## Crystals of space group P6_3/mmc: elastic constant C13 and Young's modulus

Below are the elastic constant C13 and Young's modulus of 11 crystals of space group P6_3/mmc. The calculations used PBEsol as implemented in VASP.

| crystal | C13 (GPa) | Young's modulus (GPa) |
|---|---|---|
| CsO | 14.1 | 12.6 |
| Rb3Sb | 3.6 | 13.7 |
| Na3Bi | 4.2 | 26.8 |
| KO | 15.0 | 41.6 |
| LaN | 70.9 | 59.3 |
| Mg3Be | 27.9 | 65.2 |
| LaCuO2 | 79.7 | 73.7 |
| SiGe | 32.3 | 137.4 |
| Nb2SiS | 168.9 | 188.9 |
| NbNi3 | 142.0 | 265.6 |
| MoB2 | 96.4 | 542.3 |

The elastic constant C13 ranges from 3.6 GPa for Rb3Sb to 168.9 GPa for Nb2SiS. The Young's modulus and the elastic constant C13 tend to rise together: a higher Young's modulus usually comes with a higher elastic constant C13. MoB2 and Nb2SiS run counter to this tendency. The Young's modulus of MoB2 (542.3 GPa) exceeds that of Nb2SiS (188.9 GPa), whereas the elastic constant C13 of MoB2 (96.4 GPa) is lower than that of Nb2SiS (168.9 GPa).